# Computed distance to the site's neighbours, density of states near the Fermi level and change in volume per atom of point defects in crystals that contain arsenic

The table below lists distance to the site's neighbours, density of states near the Fermi level and change in volume per atom for 12 point defects in crystals that contain arsenic, all calculated with r2SCAN in VASP.

| crystal | crystal structure | defect | mean distance to neighbours (Å) | DOS within 0.4 eV of the Fermi level (states/eV per atom) | change in volume (%) |
|---|---|---|---|---|---|
| BaPd2As2 | P4/mmm | 8.33% Sb | 2.766 | 0.47 | 1.407 |
| TaWAs2 | Pmm2 | 25% Nb | 2.599 | 0.39 | 0.087 |
| Cu3AsS4 | P-43m | Cl-doped, cell of 32 atoms | 2.540 | 0.35 | 1.254 |
| TiAlAs | Fdd2 | Hf-doped, +2.4% biaxial strain in the (001) plane, cell of 24 atoms | 2.872 | 0.35 | 0.601 |
| CdPd5As | P4/mmm | 5% Zn | 2.832 | 0.28 | -0.174 |
| TaNb3As2P2 | Pmm2 | 12.5% S | 2.558 | 0.25 | -0.147 |
| SrCu4As2 | R-3m | 25% Si | 2.716 | 0.24 | -0.600 |
| GaB2As3 | P3m1 | 16.7% Si | 2.320 | 0.19 | -0.172 |
| B3AsN2 | P3m1 | Se-doped, cell of 24 atoms | 2.015 | 0.11 | 0.444 |
| Al4SbAs2N | Pmm2 | Si-doped, cell of 32 atoms | 2.377 | 0.11 | 0.003 |
| Ga3AsN2 | P3m1 | Si-doped, cell of 24 atoms | 2.278 | 0.09 | 4.868 |
| Ga2SbAs | R3m | P-doped, cell of 32 atoms | 2.407 | 0.03 | -2.287 |

The highest density of states near the Fermi level in the table belongs to BaPd2As2 with 8.33% Sb, at 0.47 states/eV per atom, and the lowest to P-doped Ga2SbAs, at 0.03 states/eV per atom. Sorting by distance to the site's neighbours mostly sorts by density of states near the Fermi level as well: crystals with a larger distance to the site's neighbours generally show a higher density of states near the Fermi level. CdPd5As with 5% Zn and TaWAs2 with 25% Nb are a case where it does not hold. CdPd5As with 5% Zn has 2.832 Å for distance to the site's neighbours and TaWAs2 with 25% Nb has 2.599 Å, yet the density of states near the Fermi level of CdPd5As with 5% Zn is lower, at 0.28 states/eV per atom against 0.39 states/eV per atom. The 3 crystals that contain gallium have a mean density of states near the Fermi level of 0.10 states/eV per atom, against 0.28 states/eV per atom for the rest.